For 8 point defects in crystals that contain cadmium, the table gives the gap between filled and empty levels and maximum atomic spin moment. These are calculated values, obtained with r2SCAN in GPAW.

```
crystal	crystal structure	defect	gap between filled and empty levels (eV)	max. spin moment of an atom (μB)
Na2CdSiO4	C222_1	In-doped, cell of 32 atoms	0.030	0.1
CdCO3	R-3c	25% B	0.000	0.2
CdP2	Pna2_1	P vacancy (site 1 of 2), cell of 23 atoms	0.157	0.2
ZnCdO2	P3m1	Cd vacancy, cell of 35 atoms	0.000	0.2
MgZn2Cd3O6	P3m1	Cd vacancy (site 3 of 3), cell of 35 atoms	0.000	0.3
CsCdBr3	cubic perovskite	25% Au	0.192	0.4
CdTe	zinc blende	12.5% Nb	0.000	1.8
Cr2CdSe4	spinel	12.5% Ti	0.107	3.0
```

We find no clear connection between the gap between filled and empty levels and the maximum atomic spin moment of these crystals. The 4 crystals that contain oxygen have a mean gap between filled and empty levels of 0.007 eV, the others one of 0.114 eV.